### Results for films with (100) faces: density of states near the Fermi level and work function

Using SIESTA, the density of states near the Fermi level and work function of 14 films with (100) faces were calculated with revPBE. The results are tabulated below. All structures had previously been relaxed using PBEsol.

| crystal | crystal structure | film | DOS within 0.2 eV of the Fermi level (states/eV per atom) | work function (eV) |
|---|---|---|---|---|
| HfTiN(100) | Cmmm | 7.0 Å | 0.7 | 2.86 |
| LaSn2(100) | Cmmm | 4.5 Å | 0.8 | 2.89 |
| YTiGe(100) | P4/nmm | 6.0 Å | 1.5 | 2.90 |
| Fe4Ni(100) | C2/m | 11.5 Å | 0.9 | 3.63 |
| In4CuAg(100) | I422 | 10.1 Å | 0.5 | 3.65 |
| V2Al5(100) | P4/mbm | 9.0 Å | 0.9 | 3.79 |
| TiNbSi2Ge2(100) | C2 | 6.4 Å | 0.5 | 3.96 |
| Al4CuRh(100) | I422 | 12.0 Å | 0.4 | 3.98 |
| ZrVP(100) | Pnma | 6.6 Å | 0.8 | 4.08 |
| Cu2AgSn(100) | Pmn2_1 | 8.9 Å | 0.3 | 4.30 |
| Ni2Si(100) | Pnma | 9.8 Å | 0.5 | 4.35 |
| TiNi4W(100) | C2/m | 11.6 Å | 0.9 | 4.36 |
| NiPdSi2(100) | Pmn2_1 | 10.2 Å | 0.4 | 4.44 |
| NiCu(100) | C2/m | 8.1 Å | 1.1 | 4.87 |

At the top of the range in work function stands NiCu(100) with 4.87 eV. At the bottom stands HfTiN(100) with 2.86 eV. In these data, the density of states near the Fermi level gives no clear indication of the work function. The 5 crystals that contain nickel have a mean work function of 4.33 eV, against 3.60 eV for the remaining crystals.